**Results for films that contain antimony: band gap, ionisation energy and electron affinity**

Scope: 8 films that contain antimony. Quantities: band gap, ionisation energy and electron affinity. Method: TPSS, run in VASP. Before these calculations, all structures had been relaxed with r2SCAN.

<table>
<tr><th>crystal</th><th>crystal structure</th><th>film</th><th>band gap (eV)</th><th>ionisation energy (eV)</th><th>electron affinity (eV)</th></tr>
<tr><td>CdSb(010)</td><td>Pbca</td><td>8.3 Å</td><td>0.73</td><td>4.5</td><td>3.7</td></tr>
<tr><td>InSb(110)</td><td>zinc blende</td><td>7.0 Å</td><td>0.27</td><td>4.6</td><td>4.3</td></tr>
<tr><td>In3SbAsP(010)</td><td>Imm2</td><td>6.6 Å</td><td>0.24</td><td>4.7</td><td>4.4</td></tr>
<tr><td>Al2InSb3(010)</td><td>Imm2</td><td>20.0 Å</td><td>0.64</td><td>4.7</td><td>4.1</td></tr>
<tr><td>NaSbO2(001)</td><td>C2/c</td><td>6.6 Å</td><td>1.76</td><td>4.7</td><td>3.0</td></tr>
<tr><td>Al4GaSb5(11-20)</td><td>R3m</td><td>8.7 Å</td><td>0.80</td><td>4.8</td><td>4.0</td></tr>
<tr><td>AlGa2SbAs2(11-20)</td><td>P3m1</td><td>10.3 Å</td><td>0.67</td><td>4.9</td><td>4.2</td></tr>
<tr><td>AlGa2Sb3(100)</td><td>Imm2</td><td>4.3 Å</td><td>1.21</td><td>4.9</td><td>3.7</td></tr>
</table>

The band gap is largest for NaSbO2(001), at 1.76 eV, and smallest for In3SbAsP(010), at 0.24 eV. Most crystals with a larger band gap show a smaller electron affinity. One exception is Al4GaSb5(11-20) against CdSb(010): Al4GaSb5(11-20) has the larger band gap (0.80 eV against 0.73 eV), yet its electron affinity is larger (4.0 eV against 3.7 eV). Mean band gap: 0.38 eV for the 3 crystals that contain indium, 1.03 eV for the rest.